Calculated density and mean nearest-neighbour distance for a set of crystals that contain tellurium

The table below lists the density and mean nearest-neighbour distance of 11 crystals that contain tellurium. All values were calculated with PET-MAD-S 1.6 in UPET.

| crystal | density (g/cm³) | mean nearest-neighbour distance (Å) |
|---|---|---|
| Hf2Te2H3F (Fmmm) | 5.960 | 2.185 |
| CdCu2SiTe4 (Aem2) | 5.699 | 2.573 |
| MgBeHg2Te4 (P3m1) | 6.159 | 2.679 |
| Cd5PbTeSe5 (Cm) | 5.798 | 2.686 |
| Cd3TeS2 (C2/m) | 6.389 | 2.706 |
| Ga2TeSe (P4_2/mcm) | 5.392 | 2.709 |
| Ge4Te3Se (Cm) | 5.789 | 2.713 |
| HgSnTeSe (Ima2) | 7.327 | 2.809 |
| HgPbTeSe (P3m1) | 6.827 | 2.846 |
| CsYZnTe3 (Cmcm) | 5.067 | 2.930 |
| GeSb2Te4 (R-3m) | 6.554 | 3.006 |

The density ranges from 5.067 g/cm³ for CsYZnTe3 to 7.327 g/cm³ for HgSnTeSe. Within this table, the mean nearest-neighbour distance and the density show no clear relation to each other. The 3 crystals that contain mercury have a mean density of 6.771 g/cm³, while the remaining crystals have a mean of 5.831 g/cm³.